The following table gives the formation energy and mean nearest-neighbour distance for 9 crystals that contain fluorine. These values come from r2SCAN calculations carried out in VASP.

\begin{tabular}{lrr}
\hline
crystal & formation energy (eV/atom) & mean nearest-neighbour distance (Å) \\
\hline
PbF2 (Pnma) & -2.585 & 2.440 \\
Ba2FeF6 (I4/mmm) & -3.602 & 2.271 \\
CaFePF (P4/nmm) & -2.047 & 2.252 \\
MgHgF3 (cubic perovskite) & -2.653 & 2.160 \\
Na2LiF6 (P321) & -1.717 & 2.092 \\
VInAgF6 (F-43m) & -2.394 & 2.045 \\
LiAu2F6 (P321) & -1.427 & 1.992 \\
LiVMnF6 (P4\_2nm) & -3.141 & 1.970 \\
Na2AlGaF8 (Amm2) & -3.302 & 1.911 \\
\hline
\end{tabular}

The formation energy is highest for LiAu2F6 (-1.427 eV/atom) and lowest for Ba2FeF6 (-3.602 eV/atom). Across these crystals, the mean nearest-neighbour distance does not follow the formation energy in any clear way.